## Computed mean nearest-neighbour distance, heat capacity at 300 K and elastic constant C12 of crystals of three elements

We calculated the mean nearest-neighbour distance, heat capacity at 300 K and elastic constant C12 of 8 crystals of three elements. The method was PET-OMAD-S, and the program was UPET 0.3.1. The results are in the table.

| crystal | structure | mean nearest-neighbour distance (Å) | isobaric heat capacity at 300 K (J/(K·mol of atoms)) | C12 (GPa) |
|---|---|---|---|---|
| TiZnO3 | R-3 | 1.90 | 19.7 | 169.69 |
| ZrHfC2 | P4/mmm | 2.32 | 19.2 | 171.34 |
| CaNi2As2 | I4/mmm | 2.50 | 24.5 | 39.06 |
| LuPd2Si2 | I4/mmm | 2.50 | 23.5 | 92.56 |
| Al2CuRh | Heusler | 2.57 | 23.6 | 147.28 |
| TiAlAu2 | Heusler | 2.76 | 24.6 | 137.15 |
| NaMgAs | P4/nmm | 2.78 | 24.7 | 8.33 |
| LuPd2Sn | Heusler | 2.87 | 25.7 | 109.21 |

A higher heat capacity at 300 K generally went with a larger mean nearest-neighbour distance. This was a tendency, not a strict rule. Compare TiZnO3 with ZrHfC2. The heat capacity at 300 K of TiZnO3 was 19.7 J/(K·mol of atoms), that of ZrHfC2 was 19.2 J/(K·mol of atoms). The mean nearest-neighbour distance came to 1.90 Å and 2.32 Å. So the mean nearest-neighbour distance of TiZnO3 was smaller, against the tendency. The mean nearest-neighbour distance was largest for LuPd2Sn (2.87 Å) and smallest for TiZnO3 (1.90 Å).